Calculated values of defect formation energy and density of states near the Fermi level for 8 point defects in crystals that contain tungsten are collected in the table. All calculations used rev-vdW-DF2 and were run in Quantum ESPRESSO.

| crystal | crystal structure | defect | defect formation energy (eV) | DOS within 0.4 eV of the Fermi level (states/eV per atom) |
|---|---|---|---|---|
| NbWSeS3 | P3m1 | Nb vacancy, cell of 23 atoms | 5.606 | 0.320 |
| NbWTe2S2 | P-6m2 | Te interstitial, cell of 25 atoms | 3.704 | 0.422 |
| Nb2WMoS8 | Pmm2 | Mo-on-S antisite (site 4 of 4), cell of 24 atoms | 3.792 | 0.451 |
| HfWTe2S2 | P-6m2 | S vacancy, cell of 23 atoms | 2.508 | 0.351 |
| Nb2WMoSe8 | Pmm2 | W interstitial, cell of 25 atoms | 1.865 | 0.412 |
| TiWMo2Te8 | P3m1 | Te vacancy (site 8 of 8), cell of 35 atoms | 2.446 | 0.405 |
| TiWTe2Se2 | P-6m2 | Se-on-Te antisite, cell of 24 atoms | -0.929 | 0.448 |
| TaWMo2S8 | P3m1 | Ta-on-Mo antisite (site 1 of 2), cell of 36 atoms | -0.510 | 0.292 |

Among these crystals, the defect formation energy is highest for the Nb vacancy in NbWSeS3 (5.606 eV) and lowest for the Se-on-Te antisite in TiWTe2Se2 (-0.929 eV). Knowing the defect formation energy of a crystal in this set says little about its density of states near the Fermi level. Of the crystals listed, 4 contain niobium. Their defect formation energy averages 3.742 eV, that of the others 0.879 eV.